This data set lists the volume per atom, maximum atomic spin moment and band gap of 10 crystals of space group I-4m2 that contain oxygen, all calculated with PBE in the unnamed plane-wave code.

| crystal | volume per atom (Å³) | max. spin moment of an atom (μB) | band gap (eV) |
|---|---|---|---|
| LaGdV2O8 | 14.8 | 6.8 | 2.97 |
| GdV2BiO8 | 14.4 | 6.8 | 2.86 |
| GdErV2O8 | 13.8 | 6.8 | 0.00 |
| FeSbO4 | 12.8 | 3.6 | 1.45 |
| TaFeO4 | 12.6 | 3.6 | 1.10 |
| NbFeO4 | 12.6 | 3.6 | 0.81 |
| VFeO4 | 11.1 | 3.3 | 0.00 |
| ErAgSO | 18.0 | 2.8 | 0.00 |
| TiTaO4 | 12.7 | 0.5 | 0.00 |
| NbRuO4 | 12.7 | 0.4 | 0.00 |

The band gap increases step by step along VFeO4 0.00 eV, NbFeO4 0.81 eV, TaFeO4 1.10 eV, where one element is exchanged for the one below it in the same group. There is a tendency, with some exceptions, for the maximum atomic spin moment to be larger in crystals where the band gap is larger. Not every pair follows the trend. FeSbO4, whose band gap is larger than that of GdErV2O8 (1.45 eV versus 0.00 eV), has a maximum atomic spin moment of 3.6 μB, which is smaller than the 6.8 μB found for GdErV2O8. Averaged over the 3 crystals that contain gadolinium, the band gap is 1.94 eV. For the remaining crystals the mean is 0.48 eV.